## Maximum shift of a host atom, outward shift of the neighbours and density of states near the Fermi level of point defects in crystals that contain niobium

Below are maximum shift of a host atom, outward shift of the neighbours and density of states near the Fermi level for 11 point defects in crystals that contain niobium. All values come from r2SCAN calculations run in VASP.

| crystal | crystal structure | defect | max. shift of a host atom (Å) | mean outward shift of neighbours (Å) | DOS within 0.4 eV of the Fermi level (states/eV per atom) |
|---|---|---|---|---|---|
| TaNb2N3 | P-6m2 | Nb-on-Ta antisite, cell of 24 atoms | 0.012 | 0.01 | 0.1 |
| Nb6AlGa | Pm-3 | Al vacancy, cell of 31 atoms | 0.026 | 0.02 | 1.2 |
| Ti2TaNbRu4 | R-3m | Ti-on-Nb antisite, cell of 32 atoms | 0.028 | -0.03 | 1.0 |
| NbH2 | fluorite | H vacancy, cell of 47 atoms | 0.033 | -0.03 | 0.3 |
| TiTa2NbAl12 | Pmmm | Al-on-Ta antisite, cell of 32 atoms | 0.040 | 0.02 | 0.3 |
| NbB2 | P6/mmm | Nb vacancy, cell of 23 atoms | 0.045 | -0.04 | 0.2 |
| TiNbCN | P4/mmm | N-on-C antisite, cell of 32 atoms | 0.057 | 0.05 | 0.4 |
| TaNbAl12Mo2 | Pmmm | Al vacancy (site 1 of 6), cell of 31 atoms | 0.062 | -0.03 | 0.2 |
| NbC | rock salt | C vacancy, cell of 53 atoms | 0.092 | 0.09 | 0.4 |
| TiNbC2 | R-3m | C vacancy, cell of 27 atoms | 0.110 | 0.10 | 0.3 |
| NbSiC2 | R3m | C vacancy (next to 1 Nb and 3 Si), cell of 27 atoms | 0.366 | -0.07 | 0.4 |

The C vacancy in TiNbC2 has the largest outward shift of the neighbours in the table (0.10 Å), and the C vacancy in NbSiC2 has the smallest outward shift of the neighbours (-0.07 Å). Knowing the density of states near the Fermi level of a crystal in this table says little about its outward shift of the neighbours. Averaged over the 4 crystals that contain carbon, the outward shift of the neighbours is 0.04 Å. For the remaining crystals it is -0.01 Å.